## Crystals of space group R3m: band gap, volume per atom and density

For 12 crystals of space group R3m, the band gap, volume per atom and density are given in the following table. The values were obtained from calculations with AM05 in SIESTA. Unlike the other values, the mean atomic mass is not a calculated result. It is taken from the formula.

```
crystal      mean atomic mass (u)  band gap (eV)  volume per atom (Å³)  density (g/cm³)
NaHO                         13.3            3.4                  10.1            2.194
Ba3LaTa3O12                  67.7            3.2                  13.7            8.183
Mg3ZnO4                      25.3            2.5                   9.7            4.335
Ga5AsP4                      54.7            1.3                  21.1            4.311
Al5AsP4                      33.4            1.3                  21.3            2.608
Li2Zn2AsP                    41.8            1.2                  16.3            4.252
K4HgAsP                      66.1            1.0                  36.6            2.998
GaInP2                       61.6            0.7                  23.2            4.403
In5AsP4                      77.3            0.3                  26.5            4.835
Ga2SbAs                      84.0            0.0                  26.2            5.317
In2SbAs                     106.6            0.0                  32.1            5.512
SrLi4TeC                     36.4            0.0                  17.9            3.379
```

The volume per atom ranges from 9.7 Å³ for Mg3ZnO4 to 36.6 Å³ for K4HgAsP. In general, the volume per atom tends to be larger where the mean atomic mass is higher. This is a tendency, not a strict rule.

Not all crystals follow the trend, as Ba3LaTa3O12 and Al5AsP4 show. The mean atomic mass is higher for Ba3LaTa3O12 (67.7 u versus 33.4 u), but the volume per atom of Ba3LaTa3O12, 13.7 Å³, is smaller than that of Al5AsP4, 21.3 Å³. A second case of this kind is given by Ga2SbAs and K4HgAsP. The mean atomic mass is 84.0 u for Ga2SbAs and 66.1 u for K4HgAsP, so it is higher for Ga2SbAs. The volume per atom, however, is 26.2 Å³ for Ga2SbAs and 36.6 Å³ for K4HgAsP, which means that it is smaller for Ga2SbAs.